# Table of formation energy and volume per atom for crystals that contain zirconium

In the following table you will find 9 crystals that contain zirconium together with their formation energy and volume per atom. All of these numbers were calculated with PBEsol in GPAW.

```
crystal        structure  formation energy (eV/atom)  volume per atom (Å³)
Zr2HfTi3Al2Ni       Amm2                       -0.28                17.667
Zr3HfSi4Se2S2       I4mm                       -1.23                17.233
ZrHfAl2Pd2         P-62m                       -0.77                17.232
ZrHfSi2S2           Imma                       -1.30                16.411
Zr7Co6              R-3m                       -0.29                15.643
MgZrTiO5            Amm2                       -3.16                12.342
ZrHf2C2N           P-3m1                       -1.33                12.182
ZrSiO4             I-4m2                       -2.94                11.383
ZrTiVN3             P3m1                       -1.61                 9.849
```

A higher formation energy usually goes with a larger volume per atom here. Zr7Co6 and Zr3HfSi4Se2S2 go against this: with -0.29 eV/atom against -1.23 eV/atom, Zr7Co6 has the higher formation energy, while its volume per atom (15.643 Å³) is smaller than that of Zr3HfSi4Se2S2 (17.233 Å³). A further exception is ZrTiVN3. Its formation energy is higher than that of MgZrTiO5 (-1.61 eV/atom against -3.16 eV/atom), yet its volume per atom is smaller (9.849 Å³ against 12.342 Å³).